# Computed mean nearest-neighbour distance and longitudinal speed of sound across crystals of space group C2/m

Below are 6 crystals of space group C2/m with their mean nearest-neighbour distance and longitudinal speed of sound, as calculated in LAMMPS with MEAM.

| crystal | mean nearest-neighbour distance (Å) | longitudinal speed of sound (km/s) |
|---|---|---|
| CoNi4 | 2.49 | 6.021 |
| CoNi6 | 2.49 | 5.994 |
| MnFeCo2Ni4 | 2.51 | 5.946 |
| Co7Cu | 2.49 | 5.756 |
| MnCo3 | 2.50 | 5.748 |
| MnFeNi2 | 2.53 | 5.646 |

CoNi4 comes out with the highest longitudinal speed of sound, at 6.021 km/s, while MnFeNi2 has the lowest longitudinal speed of sound, at 5.646 km/s. There is a rough trend that the longitudinal speed of sound is lower where the mean nearest-neighbour distance is larger. MnFeCo2Ni4 and Co7Cu do not follow this. The mean nearest-neighbour distance of MnFeCo2Ni4 is larger (2.51 Å versus 2.49 Å), but its longitudinal speed of sound of 5.946 km/s is higher than the 5.756 km/s of Co7Cu. The 3 crystals that contain manganese have a mean longitudinal speed of sound of 5.780 km/s, the others one of 5.924 km/s.